Computed values of interlayer binding energy and mean nearest-neighbour distance for sheets that contain selenium

I used UPET 0.3.1 with PET-OMAD-S+D3(BJ) to calculate the interlayer binding energy and mean nearest-neighbour distance for 12 sheets that contain selenium. The table gives the values I obtained.

| crystal | form | binding energy of the two layers (J/m²) | mean nearest-neighbour distance (Å) |
|---|---|---|---|
| Bi2Te2Se | turned 180°, Te over Te | 0.38 | 3.0085 |
| Y2Te2Se | parallel, Te over Y | 0.58 | 2.9277 |
| InBiTe2Se | parallel, Te over In | 0.66 | 2.9148 |
| Sb2TeSe2 | parallel, Se over Se | 0.39 | 2.8391 |
| ScBiTeSe2 | parallel, Te over Se | 0.45 | 2.7985 |
| InSe | turned 180°, Se over Se | 0.32 | 2.6252 |
| GaInTeSe | turned 180°, Se over a hollow | 0.52 | 2.6099 |
| In2SeS | parallel, S over Se | 0.30 | 2.5667 |
| ZnSnSe2 | turned 180°, Se over Se | 0.36 | 2.5290 |
| MoSe2 | parallel, Se over Mo | 0.84 | 2.5021 |
| MoSeS | parallel, Se over a hollow | 0.87 | 2.4231 |
| Al2SeS | parallel, Se over Al | 0.42 | 2.3697 |

Of all the crystals in the table, MoSeS has the highest interlayer binding energy (0.87 J/m²) and In2SeS the lowest (0.30 J/m²). The interlayer binding energy and the mean nearest-neighbour distance do not seem to be related in any clear way here.